**Computed longitudinal speed of sound, transverse speed of sound and bulk modulus of crystals that contain aluminium**

For 13 crystals that contain aluminium we compute the longitudinal speed of sound, transverse speed of sound and bulk modulus with LDA in CP2K. The table gives the values. These calculations do not show whether all of these crystals can be made, and some of them exist only on paper.

\begin{tabular}{lrrrr}
\hline
crystal & structure & longitudinal speed of sound (km/s) & transverse speed of sound (km/s) & bulk modulus (GPa) \\
\hline
Al3P2N & P3m1 & 8.15 & 4.5 & 104.62 \\
AlCo & CsCl type & 7.61 & 4.4 & 207.62 \\
CaAl2 & cubic Laves & 6.84 & 4.2 & 59.68 \\
GaAlP2 & P-4m2 & 6.93 & 4.0 & 89.41 \\
Al2AsP & Pmn2\_1 & 6.74 & 3.8 & 81.32 \\
AlGaIn2N4 & P-42m & 6.68 & 3.6 & 169.99 \\
Al3Cu & P4/mmm & 6.41 & 3.6 & 101.04 \\
AlGaAsP & I2\_12\_12\_1 & 6.03 & 3.5 & 81.45 \\
AlGa2SbP2 & P3m1 & 5.47 & 3.1 & 74.09 \\
GaAlAs2 & P-4m2 & 5.38 & 3.1 & 73.97 \\
Al2In2SbP3 & Pm & 5.14 & 2.8 & 67.51 \\
AlIn2Sb3 & P3m1 & 3.93 & 2.2 & 49.62 \\
Al2GaAg3Se6 & C2 & 4.15 & 1.9 & 66.89 \\
\hline
\end{tabular}

The largest value of the bulk modulus belongs to AlCo (207.62 GPa) and the smallest to AlIn2Sb3 (49.62 GPa). Crystals with a higher longitudinal speed of sound mostly have a higher bulk modulus as well. CaAl2 departs from this tendency. Its longitudinal speed of sound is higher than that of AlGaAsP (6.84 km/s against 6.03 km/s), but its bulk modulus is lower (59.68 GPa against 81.45 GPa). Grouping the 3 crystals that contain antimony gives a mean bulk modulus of 63.74 GPa. Outside this group the mean is 103.60 GPa.